### Maximum shift of a host atom and outward shift of the neighbours across zirconium vacancies in crystals that contain nitrogen

This brief covers 10 zirconium vacancies in crystals that contain nitrogen. The maximum shift of a host atom and outward shift of the neighbours in the table come from my PET-OMAD-S calculations in UPET 0.3.1.

\begin{tabular}{lrrrr}
\hline
crystal & crystal structure & defect & max. shift of a host atom (Å) & mean outward shift of neighbours (Å) \\
\hline
ZrN & NiAs type & Zr vacancy, +0.8\% biaxial strain in the (0001) plane, cell of 35 atoms & 0.14 & 0.127 \\
Zr4HfCN4 & R-3m & Zr vacancy (next to 6 N), cell of 29 atoms & 0.12 & 0.097 \\
Zr4HfC2N3 & R3m & Zr vacancy (site 1 of 4), cell of 29 atoms & 0.11 & 0.101 \\
ZrHfTiN3 & Imm2 & Zr vacancy, cell of 29 atoms & 0.11 & 0.052 \\
Zr3TiN4 & Pm-3m & Zr vacancy, cell of 31 atoms & 0.10 & 0.038 \\
Zr3HfCN3 & R3m & Zr vacancy (site 2 of 3), cell of 31 atoms & 0.10 & 0.076 \\
ZrTi4N5 & R-3m & Zr vacancy, cell of 39 atoms & 0.08 & 0.023 \\
ZrNbN2 & P-6m2 & Zr vacancy, cell of 35 atoms & 0.07 & 0.054 \\
ZrHfMoN3 & P3m1 & Zr vacancy (site 1 of 2), cell of 47 atoms & 0.07 & 0.040 \\
ZrHf3N4 & Pm-3m & Zr vacancy, cell of 31 atoms & 0.06 & 0.022 \\
\hline
\end{tabular}

Where the outward shift of the neighbours is larger, the maximum shift of a host atom is usually larger too. I note an exception in the Zr vacancy in ZrNbN2 and the Zr vacancy in Zr3TiN4. The outward shift of the neighbours is 0.054 Å for the Zr vacancy in ZrNbN2 and 0.038 Å for the Zr vacancy in Zr3TiN4, and the maximum shift of a host atom is 0.07 Å and 0.10 Å, so the maximum shift of a host atom of the Zr vacancy in ZrNbN2 is smaller.